In this section we look at 7 crystals that contain titanium, whose mean nearest-neighbour distance, density, Fermi velocity and density of states near the Fermi level were calculated with rSCAN in GPAW 26.7.0 and are given in the table below.

```
crystal  structure  mean nearest-neighbour distance (Å)  density (g/cm³)  mean Fermi velocity (×10⁵ m/s)  DOS within 0.2 eV of the Fermi level (states/eV per atom)
TiAl        P4/mmm                                2.811            3.877                           4.029                                                       0.81
TiIn        P4/mmm                                2.974            7.179                           4.003                                                       0.71
TiGa        P4/mmm                                2.791            6.336                           4.629                                                       0.63
TiS      NiAs type                                2.473            4.492                           2.696                                                       0.63
TiTaC2        R-3m                                2.194            9.884                           7.149                                                       0.28
TiRu     CsCl type                                2.655            8.583                           7.430                                                       0.23
TiOs     CsCl type                                2.667           13.544                           7.690                                                       0.17
```

We can see a general tendency here: where the density of states near the Fermi level is higher, the density is mostly lower. Looking closely, TiIn and TiS do not fit the pattern. The density of states near the Fermi level is 0.71 states/eV per atom for TiIn and 0.63 states/eV per atom for TiS, while the density is 7.179 g/cm³ for TiIn and 4.492 g/cm³ for TiS, so the density of TiIn is higher. Along TiAl 3.877 g/cm³, TiGa 6.336 g/cm³, TiIn 7.179 g/cm³, where only one element changes and it descends its group, the density increases at every step. The density ranges from 3.877 g/cm³ for TiAl up to 13.544 g/cm³ for TiOs.